**Computed ionisation energy, surface energy, electron affinity and band gap for films that contain chlorine**

Below, 13 films that contain chlorine with their ionisation energy, surface energy, electron affinity and band gap, each value calculated at the PBEsol level in GPAW 26.7.0.

```
crystal,crystal structure,film,ionisation energy (eV),surface energy (J/m²),electron affinity (eV),band gap (eV)
Cs2SnCl6(110),Fm-3m,14.6 Å,7.17,0.10,4.533,2.6
Na3YCl6(11-20),R-3,14.1 Å,7.03,0.29,2.474,4.6
NaLiCl2(110),P4/mmm,5.4 Å,6.95,0.14,1.535,5.4
Rb2SnCl6(111),Fm-3m,11.7 Å,6.89,0.06,4.233,2.7
Li4BrCl3(010),C2/m,3.6 Å,6.80,0.26,1.843,5.0
K3Na2Cl5(010),Immm,6.1 Å,6.34,0.12,1.362,5.0
Zn2NCl(010),Pna2_1,10.9 Å,6.30,0.77,4.167,2.1
K4NaCl5(001),I4/m,12.3 Å,6.27,0.13,1.282,5.0
RbCl(001),rock salt,13.1 Å,6.05,0.11,1.242,4.8
CuAgBrCl(11-20),P3m1,7.9 Å,5.55,0.05,4.449,1.1
AgCl(001),rock salt,10.9 Å,5.44,0.19,4.517,0.9
CsCl(110),CsCl type,8.6 Å,5.42,0.17,1.043,4.4
Mg2AsCl(11-20),R3m,4.4 Å,5.38,0.33,3.726,1.7
```

Crystals with a larger band gap tend to have a smaller electron affinity, though not without exceptions. NaLiCl2(110) and CsCl(110) do not fit the tendency. The band gap of NaLiCl2(110) is larger (5.4 eV against 4.4 eV), while its electron affinity is larger (1.535 eV against 1.043 eV).

Mean band gap: 5.0 eV for the 4 crystals that contain sodium, 2.8 eV for the remaining ones. The band gap of NaLiCl2(110) is the largest in the set (5.4 eV), and that of AgCl(001) is the smallest (0.9 eV).